# Minimum direct gaps of crystals that contain selenium

Calculated minimum direct gaps are given for 11 crystals that contain selenium. The calculations were done with LDA in PySCF 2.15.1. Relaxation of the structures was done beforehand, with r2SCAN. The column of mean atomic mass comes from the formula, not from the calculations.

\begin{tabular}{lrrr}
\hline
crystal & structure & minimum direct gap (eV) & mean atomic mass (u) \\
\hline
Pb2SeS & P4/mmm & 0.16 & 131.4 \\
PtSnSe & P2\_13 & 0.83 & 130.9 \\
GaTlSe2 & I4/mcm & 0.29 & 108.0 \\
Cd4Se3S & P-43m & 0.37 & 89.8 \\
Rb2Se & antifluorite & 1.84 & 83.3 \\
ZnSe & zinc blende & 1.05 & 72.2 \\
Ca2TeSe & P-6m2 & 2.31 & 71.7 \\
SrCa2Se3 & P-3m1 & 2.73 & 67.4 \\
Zn4Se3S & P-43m & 1.16 & 66.3 \\
CaSe & rock salt & 2.93 & 59.5 \\
Na2Se & antifluorite & 1.82 & 41.7 \\
\hline
\end{tabular}

In most cases, a larger minimum direct gap goes with a lower mean atomic mass. Exceptions may occur. Against this tendency, the mean atomic mass of SrCa2Se3 (67.4 u) is higher than that of Na2Se (41.7 u), although SrCa2Se3 has a larger minimum direct gap (2.73 eV against 1.82 eV). If only the 3 crystals that contain calcium are taken, the mean minimum direct gap is 2.66 eV. For the others, the mean is 0.94 eV. The minimum direct gap ranges from 0.16 eV for Pb2SeS to 2.93 eV for CaSe.